The effective electron mass and minimum direct gap in this table came from WC calculations run in FLEUR, one for each of the 8 crystals of three elements. Before any of this, the crystal structures had been relaxed with HSE06.

```
crystal   structure  electron mass (mₑ)  minimum direct gap (eV)
KGaO2          R-3m                0.32                     3.37
Rb2PtCl6      Fm-3m                0.83                     1.98
SrMgO2       P4/mmm                0.27                     1.97
Cs2PtCl6      Fm-3m                1.01                     2.12
ScAlO3         R-3c                2.29                     3.99
HgPbS2        P-4m2                0.27                     0.93
Ca2GeO4      I4/mmm                0.42                     3.80
ScInS2     P6_3/mmc                0.41                     1.38
```

ScAlO3 stood out with the largest minimum direct gap of the set, 3.99 eV, and HgPbS2 with the smallest minimum direct gap, 0.93 eV. Crystals whose minimum direct gap was larger usually had an effective electron mass that was larger as well, with some exceptions. Take KGaO2 and Rb2PtCl6. KGaO2 had a larger minimum direct gap (3.37 eV vs. 1.98 eV) but a smaller effective electron mass (0.32 mₑ vs. 0.83 mₑ), which went against the trend. When we split the table, the 4 crystals that contain oxygen averaged a minimum direct gap of 3.28 eV and the rest one of 1.60 eV.